## Calculated volume per atom and Fermi velocity of crystals that contain aluminium

For 9 crystals that contain aluminium, the table gives the volume per atom and Fermi velocity as obtained from AM05 calculations carried out with SIESTA 5.4.2.

| crystal | volume per atom (Å³) | mean Fermi velocity (×10⁵ m/s) |
|---|---|---|
| AlSb (NiAs type) | 23.206 | 8.568 |
| AlCd2 (I4/mmm) | 20.305 | 12.475 |
| ScAl (CsCl type) | 18.884 | 4.590 |
| TiTa2Al (P4/mmm) | 16.625 | 2.917 |
| Al2Mo (I4/mmm) | 15.069 | 3.042 |
| TaAlNiRu (P4mm) | 13.764 | 3.427 |
| Al2NiAg (Heusler) | 13.762 | 10.796 |
| AlRh2 (I4/mmm) | 13.404 | 2.936 |
| AlCu3 (Fm-3m) | 11.977 | 11.901 |

The volume per atom ranges from 11.977 Å³ for AlCu3 to 23.206 Å³ for AlSb. No clear trend links the volume per atom to the Fermi velocity among the entries listed. In volume per atom, TaAlNiRu and Al2NiAg hardly differ (13.764 Å³ against 13.762 Å³). In Fermi velocity, however, they are well apart, at 3.427 ×10⁵ m/s and 10.796 ×10⁵ m/s.